### Point defects in crystals that contain antimony, calculated maximum gap near the Fermi level and substitution energy

Maximum gap near the Fermi level and substitution energy were calculated for 15 point defects in crystals that contain antimony with r2SCAN+D3(BJ) in VASP and are collected below.

| crystal | crystal structure | defect | max. gap near the Fermi level (eV) | substitution energy (eV) |
|---|---|---|---|---|
| InSbTe2Se | R3m | As-doped, cell of 35 atoms | 0.463 | 0.951 |
| InSbTe2S | R3m | Se-doped, cell of 35 atoms | 0.467 | -0.189 |
| SbAs3Te6 | P2_1/m | Si-doped, cell of 40 atoms | 0.336 | 0.298 |
| BiSb3Te5Se | R3m | N-doped, cell of 40 atoms | 0.525 | 2.527 |
| BiSb3Te3Se3 | R3m | S-doped, cell of 30 atoms | 0.426 | -0.143 |
| SbBr3 | R-3 | Sn-doped, cell of 32 atoms | 1.715 | 0.017 |
| BiSbTeSe2 | R3m | As-doped, cell of 35 atoms | 0.397 | 0.851 |
| SbI3 | R-3 | Pb-doped, cell of 32 atoms | 2.297 | -0.191 |
| Sb2Te2Se | R-3m | Pb-doped, cell of 35 atoms | 0.258 | -0.366 |
| Bi3SbTe5Se | R3m | S-doped, cell of 40 atoms | 0.611 | 0.043 |
| Sb2TeSe2 | R3m | Cl-doped, cell of 35 atoms | 0.515 | -0.141 |
| Sb2AsS2 | C2/m | Si-doped, cell of 30 atoms | 0.438 | 1.042 |
| Sb2Te3 | R-3m | Ga-doped, cell of 35 atoms | 0.236 | -0.059 |
| BiSb3Te6 | P1 | As-doped, cell of 30 atoms | 0.409 | 0.891 |
| Sb2Se3 | Pnma | P-doped, cell of 40 atoms | 0.920 | 1.584 |

Range of maximum gap near the Fermi level: from 0.236 eV for Ga-doped Sb2Te3 to 2.297 eV for Pb-doped SbI3. Substitution energy and maximum gap near the Fermi level show no consistent trend here. 11 crystals contain tellurium. Their mean maximum gap near the Fermi level is 0.422 eV, against 1.343 eV for the rest. Defect energies: neutral defects, atoms exchanged with the pure elements.